The table below lists the Drude plasma energy, formation energy and electron mean free path at 300 K of 6 crystals of space group Cmcm that contain silicon, as calculated with PBEsol in the unnamed code.

| crystal | Drude plasma energy (eV) | formation energy (eV/atom) | electron mean free path at 300 K (nm) |
|---|---|---|---|
| SrSi | 2.6 | −0.518 | 9.2 |
| ZrSi | 3.6 | −1.028 | 20.4 |
| TiSi2 | 3.4 | −0.673 | 14.1 |
| ZrSi2 | 3.6 | −0.762 | 16.6 |
| ScSi | 3.9 | −0.911 | 9.2 |
| CaSi | 3.0 | −0.587 | 8.6 |

SrSi stands at the upper end of the range, with a formation energy of −0.518 eV/atom, and ZrSi at the lower end, with −1.028 eV/atom. In general, the formation energy decreases as the Drude plasma energy increases, although the correspondence is not strict. ScSi departs from this tendency. Its Drude plasma energy is higher than that of ZrSi (3.9 eV against 3.6 eV), yet its formation energy is higher (−0.911 eV/atom against −1.028 eV/atom).